**Calculated band gap, density and volume per atom of crystals of four elements**

The table holds band gap, density and volume per atom for 8 crystals of four elements. The values come from B3LYP calculations run in VASP 6.6.1.

| crystal | structure | band gap (eV) | density (g/cm³) | volume per atom (Å³) |
|---|---|---|---|---|
| LiTa2AgO6 | R3 | 4.23 | 7.932 | 12.0 |
| InCdPS | R3m | 1.65 | 4.503 | 26.8 |
| ScCdPS | R3m | 3.08 | 3.435 | 26.6 |
| Al4SeCN2 | I-42m | 1.99 | 3.529 | 13.3 |
| AlCdPS | R3m | 3.01 | 3.606 | 23.3 |
| Mg2SiPbP4 | I-4 | 1.91 | 3.500 | 24.2 |
| Al4CN2O | I-42m | 3.67 | 3.123 | 10.9 |
| MgCd2Se2S | P3m1 | 1.35 | 5.459 | 22.3 |

Here density and band gap vary without a clear connection. Of all entries, LiTa2AgO6 has the highest density, at 7.932 g/cm³, and Al4CN2O the lowest, at 3.123 g/cm³. The list may include crystals that cannot be made. Such calculations do not decide this, and some entries exist only on paper.